For 8 crystals of space group P4/nmm, the formation energy and volume per atom were calculated with AM05, using VASP. The results are given in the following table.

```
crystal,formation energy (eV/atom),volume per atom (Å³)
TaMo,-0.1317,16.327
ThSbSe,-1.2867,25.790
BaMgSi,-0.4003,27.428
ThSbS,-1.3494,24.104
NiPtGe,-0.4346,13.381
ThSbTe,-1.0563,28.869
BaMgGa,-0.3016,29.776
CoPdGe,-0.3649,13.150
```

The highest formation energy in the table is that of TaMo, at -0.1317 eV/atom, and the lowest is that of ThSbS, at -1.3494 eV/atom. In this table the formation energy and the volume per atom show no clear relation. Along ThSbS -1.3494 eV/atom, ThSbSe -1.2867 eV/atom, ThSbTe -1.0563 eV/atom, where a single element moves down its group, the formation energy increases from each member to the next. For the 3 entries that contain thorium, the mean formation energy comes to -1.2308 eV/atom. The rest of the table averages -0.3266 eV/atom.